**Lattice parameter a, Debye temperature, density and bulk modulus for a set of crystals of the Cu3Au type**

We computed the lattice parameter a, Debye temperature, density and bulk modulus of 8 crystals of the Cu3Au type with PET-OMat-S in UPET 0.3.1. The values are listed below.

```
crystal  a (Å)  elastic Debye temperature (K)  density (g/cm³)  bulk modulus (GPa)
ScIn3    4.548                          187.6            6.874               53.90
Pd3Ge    3.931                          312.8           10.715              169.38
FeIr3    3.818                          394.3           18.872              149.34
MgAu3    4.143                          151.1           14.365              110.93
NbZn3    3.942                          398.6            7.835              124.08
TaCo3    3.635                          450.5           12.363              225.43
Ac3La    5.559                           97.8            7.925               23.20
TiNi3    3.600                          499.0            7.970              193.76
```

Looking down the table, one sees that the Debye temperature mostly runs opposite to the lattice parameter a: crystals with a larger lattice parameter a usually have a lower Debye temperature. The trend does not hold for ScIn3 and MgAu3. Although ScIn3 has the larger lattice parameter a of the two (4.548 Å against 4.143 Å), its Debye temperature is higher than that of MgAu3 (187.6 K against 151.1 K). The Debye temperature is highest for TiNi3 (499.0 K) and lowest for Ac3La (97.8 K).